Work function and density of states near the Fermi level of films that contain niobium

Below are work function and density of states near the Fermi level of 11 films that contain niobium. All values were calculated with LDA using Quantum ESPRESSO. All geometries come from a prior relaxation with PBEsol.

```
crystal              crystal structure                     film  work function (eV)  DOS within 0.2 eV of the Fermi level (states/eV per atom)
TiNbO4(100)                      I-4m2                    7.8 Å               4.151                                                       0.19
Hf2NbC3(001)                         –  14 Å, Nb at the surface               4.081                                                       0.20
NbC(001)                             –   9 Å, Nb at the surface               3.897                                                       0.41
Ti2NbN3(001)                    I4/mmm                   19.2 Å               3.592                                                       0.43
TaNbCN(100)                       Pmm2                    7.8 Å               4.231                                                       0.49
TaNbN2(100)                       Imm2                    8.8 Å               4.510                                                       0.54
Nb2Te3(100)                       C2/m                    6.2 Å               4.752                                                       0.55
Hf2Nb3W3Si6Ge4(100)                  –  12 Å, Hf at the surface               3.470                                                       0.56
NbWSi2Ge2(100)                       –  12 Å, Ge at the surface               4.454                                                       0.57
NbSi2(0001)                     P6_222                    8.8 Å               4.247                                                       0.77
Zr5Ti3Nb2(100)                       –   8 Å, Nb at the surface               3.716                                                       1.38
```

The work function ranges from 3.470 eV for Hf2Nb3W3Si6Ge4(100) to 4.752 eV for Nb2Te3(100). In this set, density of states near the Fermi level shows no clear dependence on work function. Averaged over the 3 crystals that contain titanium, the work function is 3.820 eV. The remaining entries average 4.205 eV.